The table below lists the net spin moments per atom of 10 crystals that contain vanadium, calculated with r2SCAN+D3(BJ) in the unnamed code. The structures used here had been relaxed beforehand with r2SCAN. We did not compute the mean atomic mass. It was obtained from the chemical formula.

| crystal | structure | net moment per atom (μB) | mean atomic mass (u) |
|---|---|---|---|
| V2WO6 | P4_2/mnm | 0.444 | 42.4 |
| TiNbV2O8 | Cmmm | 0.250 | 30.9 |
| HfVSiC | R3m | 0.217 | 67.4 |
| Ba2SrV3O9 | P-3m1 | 0.200 | 43.9 |
| BaVO3 | cubic perovskite | 0.200 | 47.3 |
| ZrVSiC | R3m | 0.191 | 45.6 |
| ZrTi2VN4 | C2/m | 0.184 | 36.7 |
| HfVO4 | Cmmm | 0.167 | 48.9 |
| Nb4VSe8 | P6_3/mmc | 0.139 | 81.1 |
| HfTi2VO8 | Pmm2 | 0.083 | 37.8 |

Sorting the crystals by net spin moment per atom did not bring the mean atomic mass into any clear order. The largest net spin moment per atom in the table was found for V2WO6, at 0.444 μB. The smallest net spin moment per atom was that of HfTi2VO8, at 0.083 μB.